**Calculated density, volume per atom and formation energy of crystals of space group R-3m**

For 15 crystals of space group R-3m, the density, volume per atom and formation energy below were calculated with PET-OMat-S in UPET. The mean atomic mass is not a calculated result. It follows from the formula.

```
crystal    density (g/cm³)  volume per atom (Å³)  mean atomic mass (u)  formation energy (eV/atom)
BaSnS2                4.50                 29.50                 80.04                     -1.2037
LiAuBr2               6.49                 23.28                 90.93                     -0.7213
K4CuP2                1.97                 34.02                 40.27                     -0.2919
Al2Cu5Pt              9.11                 12.91                 70.85                     -0.2717
NbWC2                11.40                 10.95                 75.19                     -0.1394
Al4Te3                4.70                 24.79                 70.10                     -0.1118
ZrTaW2Mo4            12.74                 16.68                127.96                     -0.0768
NiCuTe2               7.99                 19.60                 94.36                     -0.0402
AgAu4                16.62                 17.90                179.15                     -0.0253
In2SbP                6.31                 25.14                 95.59                      0.0223
Fe2CoPd               9.11                 12.63                 69.26                      0.0591
ZrCu                  7.07                 18.17                 77.39                      0.1396
CoRu                 10.70                 12.42                 80.00                      0.1950
Ga2TeN                6.57                 17.76                 70.26                      0.2475
YNb                   6.46                 23.37                 90.91                      0.4620
```

Where the volume per atom is larger, the density tends to be lower. AgAu4 and Fe2CoPd go against it. Although the volume per atom of AgAu4 (17.90 Å³) is larger than that of Fe2CoPd (12.63 Å³), its density (16.62 g/cm³) is higher than the 9.11 g/cm³ of Fe2CoPd. AgAu4 has the larger volume per atom yet is the denser of the two. The reason is its heavier atoms: the mean atomic mass is 179.15 u for AgAu4 against 69.26 u for Fe2CoPd, and density is mean atomic mass over volume per atom.